# Minimum direct gap, volume per atom and density of crystals that contain tantalum

For 12 crystals that contain tantalum, the table gives the minimum direct gap, volume per atom and density as calculated in CP2K at the PBEsol level.

```json
[
  {"crystal": "Cs4TaGaCl12 (R-3m)", "minimum direct gap (eV)": 1.1, "volume per atom (Å³)": 30.420, "density (g/cm³)": 3.66},
  {"crystal": "KTaSO2 (P4mm)", "minimum direct gap (eV)": 2.2, "volume per atom (Å³)": 18.012, "density (g/cm³)": 5.24},
  {"crystal": "Ba4Ta2O9 (P6_3/m)", "minimum direct gap (eV)": 4.1, "volume per atom (Å³)": 17.478, "density (g/cm³)": 6.68},
  {"crystal": "TaCoSn (half-Heusler)", "minimum direct gap (eV)": 1.5, "volume per atom (Å³)": 17.402, "density (g/cm³)": 11.41},
  {"crystal": "SrTa2O6 (P-31m)", "minimum direct gap (eV)": 4.5, "volume per atom (Å³)": 14.320, "density (g/cm³)": 7.03},
  {"crystal": "TaSbO5 (Pm)", "minimum direct gap (eV)": 1.3, "volume per atom (Å³)": 14.102, "density (g/cm³)": 6.44},
  {"crystal": "Ca2TaBiO6 (C2/m)", "minimum direct gap (eV)": 2.5, "volume per atom (Å³)": 13.981, "density (g/cm³)": 6.72},
  {"crystal": "LaTaO4 (P2/c)", "minimum direct gap (eV)": 4.3, "volume per atom (Å³)": 13.612, "density (g/cm³)": 7.80},
  {"crystal": "TaAlFe2 (Heusler)", "minimum direct gap (eV)": 0.3, "volume per atom (Å³)": 12.476, "density (g/cm³)": 10.64},
  {"crystal": "KLiTa2O6 (R32)", "minimum direct gap (eV)": 2.6, "volume per atom (Å³)": 11.876, "density (g/cm³)": 7.05},
  {"crystal": "YTaO4 (P-4m2)", "minimum direct gap (eV)": 2.9, "volume per atom (Å³)": 11.190, "density (g/cm³)": 8.26},
  {"crystal": "LuTaO4 (P-4m2)", "minimum direct gap (eV)": 2.7, "volume per atom (Å³)": 10.947, "density (g/cm³)": 10.62}
]
```

Crystals with a higher density mostly have a smaller volume per atom. TaCoSn and KLiTa2O6 run counter to this tendency. The density of TaCoSn (11.41 g/cm³) exceeds that of KLiTa2O6 (7.05 g/cm³), whereas the volume per atom of TaCoSn (17.402 Å³) is larger than that of KLiTa2O6 (11.876 Å³). The mean atomic mass of TaCoSn is 120 u, that of KLiTa2O6 is 50 u. This difference more than makes up for the larger volume per atom of TaCoSn, which is why TaCoSn has the higher density. The 9 crystals that contain oxygen have a mean volume per atom of 13.946 Å³, the others a mean of 20.099 Å³.